For this part of the work we calculated the ionisation energy and electron affinity of 11 films with (001) faces, using PBE as implemented in Quantum ESPRESSO 7.5, and the results are collected in the table below.

\begin{tabular}{lrrrr}
\hline
crystal & crystal structure & film & ionisation energy (eV) & electron affinity (eV) \\
\hline
NiWO4(001) & P2/c & 7.4 Å & 7.3 & 6.85 \\
YVO4(001) & I4\_1/a & 11.3 Å & 7.3 & 4.61 \\
HfSnO4(001) & P2\_1/m & 13.6 Å & 6.5 & 4.55 \\
K2SnTe3(001) & Cmce & 13.3 Å & 5.2 & 4.05 \\
Si(001) & diamond & 17.8 Å, H-capped & 4.9 & 3.95 \\
Ge(001) & diamond & 4.3 Å, H-capped & 5.5 & 3.39 \\
HfSiO4(001) & I4\_1/a & 7.9 Å & 7.4 & 2.74 \\
LuN(001) & rock salt & 4.7 Å & 3.0 & 2.23 \\
SrZrO3(001) & Pnma & 8.7 Å & 5.7 & 2.16 \\
KBr(001) & rock salt & 13.4 Å & 6.0 & 1.67 \\
NaF(001) & rock salt & 4.7 Å & 6.8 & 1.31 \\
\hline
\end{tabular}

Within this set, the ionisation energy does not follow the electron affinity in any recognisable way.